The table lists 10 crystals of the WC type. For each one it gives the volume per atom, lattice parameter c and Fermi velocity. All values were calculated with TPSS in VASP 6.6.1.

| crystal | volume per atom (Å³) | c (Å) | mean Fermi velocity (×10⁵ m/s) |
|---|---|---|---|
| CrN | 8.027 | 2.60 | 3.303 |
| TiN | 9.828 | 2.70 | 2.739 |
| MoN | 10.195 | 2.87 | 6.261 |
| WN | 10.374 | 2.93 | 7.032 |
| InN | 13.328 | 2.94 | 3.949 |
| AlAg | 16.431 | 4.45 | 10.118 |
| InP | 21.732 | 3.45 | 8.350 |
| PbAs | 25.319 | 5.32 | 9.211 |
| PbSb | 29.010 | 5.84 | 10.974 |
| PbBi | 30.962 | 5.98 | 11.250 |

CrN has the smallest volume per atom of all entries. PbBi has the largest volume per atom. As a rule, a larger lattice parameter c comes with a larger volume per atom. There may be exceptions.

Not all crystals follow it. AlAg has a larger lattice parameter c than InP, 4.45 Å versus 3.45 Å. Its volume per atom, however, is smaller: 16.431 Å³ versus 21.732 Å³. The mean volume per atom is 28.430 Å³ for the 3 crystals that contain lead. It is 12.845 Å³ for the remaining crystals.